### Calculated work function, density of states near the Fermi level and surface energy of films that contain selenium

I used VASP 6.6.1 with PBE to calculate the work function, density of states near the Fermi level and surface energy of 8 films that contain selenium, and the table lists the results.

| crystal | crystal structure | film | work function (eV) | DOS within 0.2 eV of the Fermi level (states/eV per atom) | surface energy (J/m²) |
|---|---|---|---|---|---|
| Cu2TeSe(11-20) | P-6m2 | 8.1 Å | 5.2 | 0.723 | 0.1 |
| MgCu2SnSe4(100) | C2/m | 12.6 Å | 5.5 | 0.394 | 0.3 |
| FeHSe2(010) | Pnnm | 8.9 Å | 4.8 | 0.766 | 0.3 |
| MnCrSe2(10-10) | P-3m1 | 6.6 Å | 4.6 | 0.594 | 0.5 |
| Cu3SbSe4(100) | I-42m | 8.6 Å | 5.0 | 0.708 | 0.5 |
| TaNbSe3(010) | P2_1/m | 3.4 Å | 4.6 | 0.776 | 0.6 |
| Ti3Se4(0001) | P6_3/m | 7.1 Å | 4.6 | 0.907 | 0.7 |
| Ti2SeS(100) | Imm2 | 10.0 Å | 3.7 | 0.774 | 1.4 |

- Where one crystal has a larger work function than another, its surface energy is in most cases lower.
- The tendency does not hold for MgCu2SnSe4(100) and Cu2TeSe(11-20). The work function is 5.5 eV for MgCu2SnSe4(100) and 5.2 eV for Cu2TeSe(11-20), so it is larger for MgCu2SnSe4(100), whereas the surface energy of MgCu2SnSe4(100) (0.3 J/m²) is higher than that of Cu2TeSe(11-20) (0.1 J/m²).
- Of the crystals in the table, 3 contain copper. Their mean work function is 5.2 eV, compared with 4.5 eV for the remaining ones.